Mean nearest-neighbour distance and density in a set of crystals of 5 elements

In the following table I have gathered the mean nearest-neighbour distance and density of 11 crystals of 5 elements, which were obtained from r2SCAN calculations carried out in VASP 6.6.1.

```json
[
  {"crystal": "Ba2SrHf4SnO12 (I4/mmm)", "mean nearest-neighbour distance (Å)": 2.230, "density (g/cm³)": 8.15},
  {"crystal": "LaTiAlPbO6 (F-43m)", "mean nearest-neighbour distance (Å)": 2.075, "density (g/cm³)": 7.46},
  {"crystal": "BaSrHfSnO6 (I-4)", "mean nearest-neighbour distance (Å)": 2.200, "density (g/cm³)": 7.39},
  {"crystal": "Zr2Hf4SiGeO16 (P-4m2)", "mean nearest-neighbour distance (Å)": 1.862, "density (g/cm³)": 7.13},
  {"crystal": "BaSrZrPbO6 (F-43m)", "mean nearest-neighbour distance (Å)": 2.262, "density (g/cm³)": 6.86},
  {"crystal": "Ba4ZrHfTi2O12 (I4/mmm)", "mean nearest-neighbour distance (Å)": 2.177, "density (g/cm³)": 6.68},
  {"crystal": "Cd4Hg4Te6SeS (Pmm2)", "mean nearest-neighbour distance (Å)": 2.725, "density (g/cm³)": 6.63},
  {"crystal": "MgHgGePbAs4 (I-4)", "mean nearest-neighbour distance (Å)": 2.530, "density (g/cm³)": 6.12},
  {"crystal": "ZnCu2SnSe3S (Cm)", "mean nearest-neighbour distance (Å)": 2.363, "density (g/cm³)": 5.41},
  {"crystal": "Al2GaCd3As3Se3 (Cm)", "mean nearest-neighbour distance (Å)": 2.488, "density (g/cm³)": 5.02},
  {"crystal": "Rb2SnI4BrCl (I4mm)", "mean nearest-neighbour distance (Å)": 2.996, "density (g/cm³)": 4.15}
]
```

The mean nearest-neighbour distance and the density appear to be inversely linked, since a larger mean nearest-neighbour distance generally comes with a lower density in this set. One exception can be seen when comparing Ba2SrHf4SnO12 with Zr2Hf4SiGeO16. Although Ba2SrHf4SnO12 has the larger mean nearest-neighbour distance (2.230 Å against 1.862 Å), its density of 8.15 g/cm³ is higher than that of Zr2Hf4SiGeO16, which is 7.13 g/cm³. This is not the only exception, as the values for Cd4Hg4Te6SeS and ZnCu2SnSe3S show too: at 2.725 Å, the mean nearest-neighbour distance of Cd4Hg4Te6SeS is larger than the 2.363 Å of ZnCu2SnSe3S, but the density of Cd4Hg4Te6SeS, 6.63 g/cm³, is higher than the 5.41 g/cm³ of ZnCu2SnSe3S. A mean density of 7.28 g/cm³ is found for the 6 crystals that contain oxygen, against 5.47 g/cm³ for all the others. The two ends of the range of density are Ba2SrHf4SnO12, with the highest density of 8.15 g/cm³, and Rb2SnI4BrCl, with the lowest density of 4.15 g/cm³.

However, such calculations say nothing about whether all of these crystals can be made, and some exist only as theoretical structures.